## Computed ionisation energy and band gap for films with (11-20) faces that contain germanium

r2SCAN calculations performed in GPAW provide the ionisation energy and band gap of the 11 films with (11-20) faces that contain germanium collected here. The calculations were performed on structures relaxed beforehand with PBEsol.

| crystal | crystal structure | film | ionisation energy (eV) | band gap (eV) |
|---|---|---|---|---|
| Ge3Pb2Te5(11-20) | – | 10 Å, Pb at the surface | 4.011 | 0.319 |
| SiGe3(11-20) | P3m1 | 11.8 Å, H-capped | 4.560 | 1.171 |
| Si2Ge5C(11-20) | P3m1 | 9.4 Å | 4.962 | 0.434 |
| GeTe(11-20) | – | 10 Å, Ge at the surface | 4.862 | 0.683 |
| Si2GeC(11-20) | P3m1 | 6.8 Å | 4.619 | 0.249 |
| SiGe2Sn(11-20) | R3m | 6.2 Å, H-capped | 4.840 | 1.595 |
| BeGeAs2(11-20) | R3m | 3.8 Å | 5.558 | 1.115 |
| SiGe2C(11-20) | P3m1 | 7.1 Å | 4.586 | 0.306 |
| Ge(11-20) | P6_3/mmc | 4.0 Å, H-capped | 5.592 | 3.044 |
| SiGe(11-20) | wurtzite | 3.9 Å, H-capped | 5.712 | 3.293 |
| SiGeSn2(11-20) | R3m | 4.3 Å, H-capped | 5.070 | 2.025 |

A larger band gap is, for most entries, accompanied by a higher ionisation energy. This does not apply to every pair. SiGe3(11-20) has a larger band gap than Si2Ge5C(11-20) (1.171 eV and 0.434 eV) and nevertheless a lower ionisation energy (4.560 eV and 4.962 eV). With 5.712 eV, SiGe(11-20) has the highest ionisation energy of all entries, whereas the ionisation energy of Ge3Pb2Te5(11-20), 4.011 eV, is the lowest.